For 8 crystals of space group Pbcm, the formation energy and volume per atom given below were obtained from PBE calculations performed with VASP. The mean atomic mass is not a calculated quantity but follows directly from the chemical formula.

```json
[
  {"crystal": "SmVSb3", "formation energy (eV/atom)": -0.54, "mean atomic mass (u)": 113, "volume per atom (Å³)": 24.74},
  {"crystal": "LaFeSb3", "formation energy (eV/atom)": -0.52, "mean atomic mass (u)": 112, "volume per atom (Å³)": 24.73},
  {"crystal": "DyVSb3", "formation energy (eV/atom)": -0.50, "mean atomic mass (u)": 116, "volume per atom (Å³)": 24.05},
  {"crystal": "DyCrSb3", "formation energy (eV/atom)": -0.42, "mean atomic mass (u)": 116, "volume per atom (Å³)": 23.95},
  {"crystal": "Lu3Ni2Ge2", "formation energy (eV/atom)": -0.73, "mean atomic mass (u)": 113, "volume per atom (Å³)": 18.52},
  {"crystal": "HfFe2Si2", "formation energy (eV/atom)": -0.67, "mean atomic mass (u)": 69, "volume per atom (Å³)": 13.12},
  {"crystal": "HfFeCoSi2", "formation energy (eV/atom)": -0.69, "mean atomic mass (u)": 70, "volume per atom (Å³)": 13.03},
  {"crystal": "FeCoB", "formation energy (eV/atom)": -0.28, "mean atomic mass (u)": 42, "volume per atom (Å³)": 8.86}
]
```

The mean atomic mass tends to be higher where the volume per atom is larger, although the trend is not strict. An exception is SmVSb3: its volume per atom (24.74 Å³) is larger than that of DyVSb3 (24.05 Å³), yet its mean atomic mass (113 u) is lower than that of DyVSb3 (116 u). The mean volume per atom is 24.37 Å³ for the 4 crystals that contain antimony and 13.38 Å³ for the rest of the set. The volume per atom is largest for SmVSb3 (24.74 Å³) and smallest for FeCoB (8.86 Å³).